Table of antimony vacancies in crystals that contain antimony with outward shift of the neighbours, maximum shift of a host atom and density of states near the Fermi level

Below are outward shift of the neighbours, maximum shift of a host atom and density of states near the Fermi level for 7 antimony vacancies in crystals that contain antimony. All numbers come from our own r2SCAN calculations in VASP.

```
crystal    crystal structure                                                defect  mean outward shift of neighbours (Å)  max. shift of a host atom (Å)  DOS within 0.4 eV of the Fermi level (states/eV per atom)
AlGa2Sb2P               P3m1  Sb vacancy (next to 3 Al and 1 Ga), cell of 23 atoms                                  −0.2                          0.404                                                       0.12
GaBSb2                   R3m   Sb vacancy (next to 3 B and 1 Ga), cell of 27 atoms                                  −0.8                          2.909                                                       0.16
SrHfSb2                 R-3m                          Sb vacancy, cell of 27 atoms                                   0.1                          0.242                                                       0.34
Zr4GeSb7                  Pm            Sb vacancy (site 2 of 7), cell of 23 atoms                                   0.0                          0.134                                                       0.35
SbTe2I                  Pmma                          Sb vacancy, cell of 31 atoms                                  −0.3                          0.467                                                       0.41
ThSbTe                P4/nmm                          Sb vacancy, cell of 23 atoms                                  −0.1                          0.223                                                       0.45
Nb3Sb                  Pm-3n                          Sb vacancy, cell of 31 atoms                                   0.0                          0.023                                                       0.88
```

The outward shift of the neighbours is largest for the Sb vacancy in SrHfSb2 (0.1 Å) and smallest for the Sb vacancy in GaBSb2 (−0.8 Å). We see a general tendency for a larger maximum shift of a host atom to go with a smaller outward shift of the neighbours. Not every pair follows the pattern. For the Sb vacancy in SrHfSb2 and the Sb vacancy in Zr4GeSb7, the maximum shifts of a host atom are 0.242 Å and 0.134 Å, so the Sb vacancy in SrHfSb2 has the larger maximum shift of a host atom, yet the outward shifts of the neighbours are 0.1 Å and 0.0 Å, and the outward shift of the neighbours of the Sb vacancy in SrHfSb2 is the larger one.